Elastic constant C33, elastic constant C13, Debye temperature and density for a set of crystals that contain silicon

Set out below are the elastic constant C33, elastic constant C13, Debye temperature and density of 8 crystals that contain silicon. Every value was calculated with MACE 0.3.16, using MACE-MPA-0.

| crystal | C33 (GPa) | C13 (GPa) | elastic Debye temperature (K) | density (g/cm³) |
|---|---|---|---|---|
| ZrCo6Si3Ge3 (P-6m2) | 478 | 106 | 519 | 7.5 |
| MnPdSi (P-62m) | 142 | 114 | 381 | 7.5 |
| CoNiPtSi6 (I4mm) | 212 | 145 | 338 | 6.2 |
| V2Ni6Si3Ge (P3m1) | 208 | 118 | 327 | 7.2 |
| PdPt5Si5Ge (Pmm2) | 388 | 127 | 315 | 12.2 |
| Ni6Ru2Si3Ge (P3m1) | 301 | 132 | 279 | 8.4 |
| SrTiRu2Si2 (P4mm) | 60 | 49 | 278 | 5.4 |
| SiGeSn2 (P-4m2) | 83 | 51 | 238 | 5.0 |

The density is highest for PdPt5Si5Ge, with 12.2 g/cm³, and lowest for SiGeSn2, with 5.0 g/cm³. A higher elastic constant C33 tends to accompany a higher density in this table. Compare CoNiPtSi6 with MnPdSi: the elastic constant C33 is higher for CoNiPtSi6 (212 GPa, against 142 GPa), whereas the density is lower (6.2 g/cm³, against 7.5 g/cm³).